I ran LDA calculations in Quantum ESPRESSO for 10 crystals of space group I4/mmm. The table gives their minimum direct gaps. Before these calculations, the structures were relaxed with PBEsol. Unlike the other columns, the mean atomic mass is fixed by the formula.

```
crystal     minimum direct gap (eV)  mean atomic mass (u)
Li2Ta2PbO7                    2.750                 57.91
Ba2ZnN2                       0.418                 73.61
Mg2ZnO3                       3.364                 27.00
AlIn4N5                       1.031                 55.63
KCuO                          1.360                 39.55
Ba2ZrS4                       0.574                 70.59
Ba3Zr2S7                      0.622                 68.24
Ta2O5                         1.565                 63.13
Y2In3N5                       0.637                 59.23
Sr4Sb2O                       0.995                 87.14
```

Mean atomic mass and minimum direct gap mostly move in opposite directions. Where the mean atomic mass is higher, the minimum direct gap is usually smaller. Against this, Li2Ta2PbO7 has a higher mean atomic mass than KCuO (57.91 u against 39.55 u). Its minimum direct gap, 2.750 eV, is larger than that of KCuO, 1.360 eV. Averaged over the 5 crystals that contain oxygen, the minimum direct gap is 2.007 eV. For the rest it is 0.656 eV.